# A look at ionisation energy and band gap in films that contain silicon

The table below gathers 11 films that contain silicon and gives their ionisation energy and band gap, all calculated with PBE in VASP.

\begin{tabular}{lrrrr}
\hline
crystal & crystal structure & film & ionisation energy (eV) & band gap (eV) \\
\hline
NaLiSi4N6(110) & – & 9 Å, Na at the surface & 4.25 & 3.059 \\
SiSn(100) & Pmma & 10.5 Å, H-capped & 4.52 & 0.833 \\
Si3Sn(11-20) & R3m & 6.1 Å, H-capped & 4.84 & 1.461 \\
SiC(10-10) & wurtzite & 13.4 Å, H-capped & 4.93 & 2.635 \\
SiSn3(11-20) & R3m & 4.5 Å, H-capped & 4.99 & 1.534 \\
Zn3Si2GeN6(10-10) & P31m & 9.4 Å & 5.13 & 0.699 \\
MgSiN2(110) & I-42d & 8.2 Å & 5.29 & 2.454 \\
ZnSiN2(11-20) & R3m & 6.2 Å & 5.63 & 1.389 \\
MgSiP2(010) & Pna2\_1 & 4.0 Å & 5.91 & 1.685 \\
SiSe2(110) & I-42d & 10.0 Å & 6.17 & 1.947 \\
LaNbSi2O8(100) & I-4m2 & 6.9 Å & 7.11 & 2.474 \\
\hline
\end{tabular}

Knowing the ionisation energy of a crystal here says little about its band gap, as the two do not follow each other in any clear way. With an ionisation energy of 4.93 eV for SiC(10-10) and 4.99 eV for SiSn3(11-20), the two crystals are nearly matched, but their band gap is not, at 2.635 eV and 1.534 eV. The 3 crystals in the table that contain tin have a mean ionisation energy of 4.78 eV, compared with 5.55 eV for the rest.